Using VASP, the minimum optical phonon frequency and density of states near the Fermi level were calculated at the PBEsol level for 11 crystals of space group R3m, and the values are summarised in the following table.

| crystal | min. optical phonon at Γ (cm⁻¹) | DOS within 0.2 eV of the Fermi level (states/eV per atom) |
|---|---|---|
| TiVMoC2 | 155.99 | 0.411 |
| RuWN | 146.76 | 0.482 |
| TaMoN | 108.65 | 0.592 |
| Al2NiCu | 101.17 | 0.460 |
| Ga2PN | 95.31 | 0.079 |
| MnInH3 | 90.58 | 0.270 |
| ZrSi3C4 | 47.82 | 0.244 |
| MgZnTeSe | 46.98 | 0.183 |
| SiGeSn2 | 45.57 | 0.199 |
| ZnSiSb2 | 41.48 | 0.209 |
| ZnPbTeSe | 22.96 | 0.106 |

A higher density of states near the Fermi level is, on the whole, accompanied by a higher minimum optical phonon frequency. The comparison of ZnSiSb2 with Ga2PN runs counter to this trend. Although ZnSiSb2 has the higher density of states near the Fermi level of the two (0.209 states/eV per atom against 0.079 states/eV per atom), its minimum optical phonon frequency is lower (41.48 cm⁻¹ against 95.31 cm⁻¹). TaMoN and TiVMoC2 likewise run against the trend, since TaMoN has the higher density of states near the Fermi level (0.592 states/eV per atom against 0.411 states/eV per atom) but a lower minimum optical phonon frequency (108.65 cm⁻¹ against 155.99 cm⁻¹). Crystals that contain zinc, of which there are 3, show a mean density of states near the Fermi level of 0.166 states/eV per atom, against 0.342 states/eV per atom for the rest of the table.